# Calculated Debye temperature, shear modulus, formation energy and Poisson's ratio for crystals of two elements

Below are Debye temperature, shear modulus, formation energy and Poisson's ratio of 7 crystals of two elements. All values come from AM05 calculations run in SIESTA.

| crystal | elastic Debye temperature (K) | shear modulus (GPa) | formation energy (eV/atom) | Poisson's ratio |
|---|---|---|---|---|
| HfSi2 (Fddd) | 487 | 114 | -0.67 | 0.20 |
| NbC (rock salt) | 781 | 218 | -0.65 | 0.23 |
| SrLa (R-3m) | 147 | 11 | 0.11 | 0.29 |
| NbN (rock salt) | 615 | 138 | -1.29 | 0.32 |
| YAu (CsCl type) | 232 | 41 | -0.84 | 0.33 |
| CdTe (wurtzite) | 152 | 13 | -0.36 | 0.34 |
| NiCu2 (fluorite) | 184 | 13 | 0.64 | 0.46 |

NiCu2 has the highest formation energy (0.64 eV/atom), NbN the lowest (-1.29 eV/atom). In most cases a higher formation energy comes with a lower shear modulus. NbC and YAu run against this: NbC has the higher formation energy (-0.65 eV/atom against -0.84 eV/atom), yet its shear modulus is higher, 218 GPa against 41 GPa.